This entry collects the formation energy, volume per atom and longitudinal speed of sound of 10 crystals that contain copper. All values come from SevenNet-l3i5 calculations run in SevenNet 0.13.0.

| crystal | structure | formation energy (eV/atom) | volume per atom (Å³) | longitudinal speed of sound (km/s) |
|---|---|---|---|---|
| CuO | rock salt | -0.42 | 9.51 | 5.6 |
| CoCuRu2 | Pmmm | 0.29 | 12.62 | 5.5 |
| Al8Ni5Cu2Ir | Cmmm | -0.60 | 12.57 | 5.4 |
| Co2Cu3 | R-3m | 0.02 | 11.51 | 5.3 |
| BaSrCuO3 | Imm2 | -2.00 | 16.32 | 5.1 |
| Al2Cu2Ag | R3m | -0.09 | 14.55 | 4.9 |
| MnCu3 | Cu3Au type | 0.10 | 12.57 | 4.8 |
| Cu3Pt | Cu3Au type | -0.17 | 12.91 | 4.5 |
| Cu2AgPt | R3m | 0.01 | 14.53 | 4.4 |
| CuAgCl2 | P4/mmm | -0.28 | 19.85 | 3.5 |

No crystal here exceeds CoCuRu2 in formation energy, and none falls below BaSrCuO3, whose value of -2.00 eV/atom compares with 0.29 eV/atom for CoCuRu2. Within this table there is no discernible connection between the formation energy and the volume per atom.